Each row is one of 18 crystals of space group P3m1 that contain nitrogen. The columns give the Fermi velocity and lattice parameter c. These were calculated in SIESTA with PBE.

| crystal | mean Fermi velocity (×10⁵ m/s) | c (Å) |
|---|---|---|
| NbRuN | 4.1 | 4.35 |
| NbVN | 4.4 | 4.68 |
| TiMoN | 4.7 | 4.68 |
| NbMoN | 5.3 | 4.71 |
| TaMoN | 5.4 | 4.71 |
| TiWN | 5.2 | 4.72 |
| HfMoN | 5.5 | 4.82 |
| TiTaN | 3.8 | 4.85 |
| TiNbN | 2.9 | 4.88 |
| ZrWN | 6.1 | 4.90 |
| HfCuN2 | 2.5 | 5.23 |
| B2SbN | 3.6 | 5.43 |
| TaVCN | 2.8 | 5.54 |
| MgCuNF | 1.2 | 5.73 |
| TaMoCN | 3.6 | 5.79 |
| CdGeN2 | 1.8 | 5.83 |
| CdSnN2 | 1.8 | 5.98 |
| RuWN2 | 3.5 | 6.42 |

Crystals with a higher Fermi velocity mostly have a smaller lattice parameter c. The tendency does not hold for ZrWN and NbRuN. The Fermi velocity of ZrWN is higher (6.1 ×10⁵ m/s, against 4.1 ×10⁵ m/s for NbRuN). Its lattice parameter c is larger (4.90 Å, against 4.35 Å). Mean Fermi velocity of the 5 crystals that contain molybdenum: 4.9 ×10⁵ m/s. Mean Fermi velocity of the others: 3.4 ×10⁵ m/s. The Fermi velocity ranges from 1.2 ×10⁵ m/s for MgCuNF to 6.1 ×10⁵ m/s for ZrWN.